The Young's modulus, maximum atomic spin moment and elastic constant C11 of crystals with the Heusler structure that contain cobalt

Here I collect 6 crystals with the Heusler structure that contain cobalt together with their Young's modulus, maximum atomic spin moment and elastic constant C11. All values come from my own PBEsol calculations in GPAW.

| crystal | Young's modulus (GPa) | max. spin moment of an atom (μB) | C11 (GPa) |
|---|---|---|---|
| MnCo2Si | 308.4 | 2.8 | 349.57 |
| Mn2FeCo | 271.3 | 2.2 | 308.54 |
| MnCo2Ge | 269.4 | 2.9 | 312.60 |
| MnGaCo2 | 248.2 | 2.6 | 279.17 |
| Fe2CoRh | 212.5 | 2.9 | 274.95 |
| ZrGaCo2 | 204.9 | 0.6 | 264.14 |

At one end of the range in elastic constant C11 stands MnCo2Si with 349.57 GPa, at the other ZrGaCo2 with 264.14 GPa. Where the elastic constant C11 is higher, the Young's modulus is mostly higher as well. Compare MnCo2Ge and Mn2FeCo. The elastic constant C11 is 312.60 GPa for MnCo2Ge and 308.54 GPa for Mn2FeCo, the Young's modulus 269.4 GPa and 271.3 GPa. Here the crystal with the higher elastic constant C11 has the lower Young's modulus, contrary to the trend.